Calculated Young's modulus and lattice parameter a of crystals of the Cu3Au type

For each of 8 crystals of the Cu3Au type, the table gives Young's modulus and lattice parameter a. Values are results of PET-OMat-S calculations carried out with UPET.

```
crystal  Young's modulus (GPa)  a (Å)
Mg3Bi                     21.4  4.628
Mg3Pd                     57.0  4.208
CuAg3                     69.4  4.031
NbRh3                    343.1  3.898
PtRu3                    446.1  3.841
VRh3                     377.2  3.800
NiRu3                    361.5  3.745
Fe3Ru                    243.7  3.570
```

A larger lattice parameter a mostly goes with a lower Young's modulus in this set. PtRu3 and Fe3Ru do not follow this tendency. PtRu3 has the larger lattice parameter a (3.841 Å against 3.570 Å), but its Young's modulus (446.1 GPa) is higher than that of Fe3Ru (243.7 GPa). Of the crystals listed, Mg3Bi has the largest lattice parameter a, at 4.628 Å, and Fe3Ru the smallest, at 3.570 Å.